We calculate the energy of the first bright exciton, refractive index at 589 nm with excitons and exciton binding energy of 9 crystals that contain lithium with HSE06+BSE, using VASP 6.6.1, and collect the values in the table below. A relaxation with r2SCAN precedes these calculations and supplies the crystal structures.

```
crystal,first bright exciton (eV),"refractive index at 589 nm, with excitons",binding energy of the lowest direct exciton (eV)
LiTaO3 (cubic perovskite),4.2,2.3,0.4
Li2BeSnS4 (I-4),3.3,2.4,0.4
LiAlO2 (I4_1/amd),7.8,1.8,0.5
LiNbO3 (R-3),4.5,2.2,1.0
LiAlC2O6 (R-3),5.6,1.8,2.9
Li2O (antifluorite),6.2,1.8,1.0
LiAlO2 (R-3m),7.9,1.8,0.7
LiAlO2 (I-42d),6.2,1.7,0.9
LiIO3 (P6_3),4.3,2.0,1.2
```

The highest energy of the first bright exciton belongs to LiAlO2 (R-3m) (7.9 eV), the lowest to Li2BeSnS4 (3.3 eV). In general, the energy of the first bright exciton falls as the refractive index at 589 nm with excitons rises, although not in every case. LiAlO2 (R-3m) departs from this tendency: its refractive index at 589 nm with excitons is higher than that of LiAlO2 (I-42d) (1.8 against 1.7), yet its energy of the first bright exciton is higher (7.9 eV against 6.2 eV). Among the 4 crystals that contain aluminium, the mean energy of the first bright exciton is 6.9 eV, against 4.5 eV for all other entries.